### Crystals that contain phosphorus and their bulk modulus, Debye temperature and estimated Vickers hardness

The table we put together listed the bulk modulus, Debye temperature and estimated Vickers hardness of 7 crystals that contain phosphorus, all calculated with PW91 in SIESTA.

| crystal | structure | bulk modulus (GPa) | elastic Debye temperature (K) | estimated Vickers hardness (GPa) |
|---|---|---|---|---|
| Al3P2N | I-4m2 | 100 | 601.6 | 8.41 |
| GaBP2 | R3m | 100 | 584.2 | 11.10 |
| Al4As3P | Cm | 72 | 417.1 | 6.37 |
| InP | wurtzite | 61 | 290.5 | 4.68 |
| InP | zinc blende | 59 | 290.3 | 4.68 |
| AlIn2SbP2 | I-4m2 | 56 | 279.5 | 4.33 |
| In2SbP | R3m | 45 | 223.0 | 3.42 |

We saw Debye temperature follow bulk modulus in the main, so that a higher bulk modulus usually went with a higher Debye temperature. We grouped together the 4 crystals that contain indium. Their Debye temperature averaged 270.8 K, while the other crystals averaged 534.3 K. Of all the crystals, Al3P2N had the highest Debye temperature, 601.6 K, and In2SbP had the lowest Debye temperature, 223.0 K.